Here we have 12 films with (110) faces, and for each one the mean nearest-neighbour distance, electron affinity, band gap and ionisation energy were calculated with PBE, using the unnamed code.

```
crystal,crystal structure,film,mean nearest-neighbour distance (Å),electron affinity (eV),band gap (eV),ionisation energy (eV)
InAgSe2(110),I-42d,13.1 Å,2.6100,4.79,0.75,5.54
InCuSe2(110),I-42d,8.3 Å,2.4396,4.41,0.59,5.00
InP(110),zinc blende,16.9 Å,2.5634,4.30,0.88,5.18
Si2GeC(110),Pmc2_1,9.0 Å,1.9901,4.25,0.69,4.94
Pb6Te2SeS3(110),P2/m,11.5 Å,2.8699,4.13,0.53,4.66
CdTe(110),zinc blende,14.0 Å,2.8250,4.13,1.16,5.29
AlCuSe2(110),I-42d,10.0 Å,2.3838,4.11,1.22,5.33
Cd2TeSe(110),–,"9 Å, Te at the surface",2.6701,4.02,1.22,5.24
AlN(110),zinc blende,18.6 Å,1.8811,2.90,2.74,5.64
RbAu(110),CsCl type,11.9 Å,3.5696,2.65,0.93,3.58
MgO(110),rock salt,11.9 Å,2.0667,2.57,2.09,4.66
CsAu(110),CsCl type,12.4 Å,3.7090,2.31,1.46,3.77
```

If you run down the column, InAgSe2(110) has the largest electron affinity at 4.79 eV, and CsAu(110) has the smallest at 2.31 eV. Looking across the table, a larger band gap tends to come with a smaller electron affinity. An exception is InAgSe2(110): its band gap is larger than that of Pb6Te2SeS3(110) (0.75 eV against 0.53 eV), yet its electron affinity is larger (4.79 eV against 4.13 eV). Likewise, if you compare AlCuSe2(110) with RbAu(110), you find that the band gap of AlCuSe2(110) is larger, at 1.22 eV versus 0.93 eV, but the electron affinity of AlCuSe2(110) (4.11 eV) is larger than that of RbAu(110) (2.65 eV).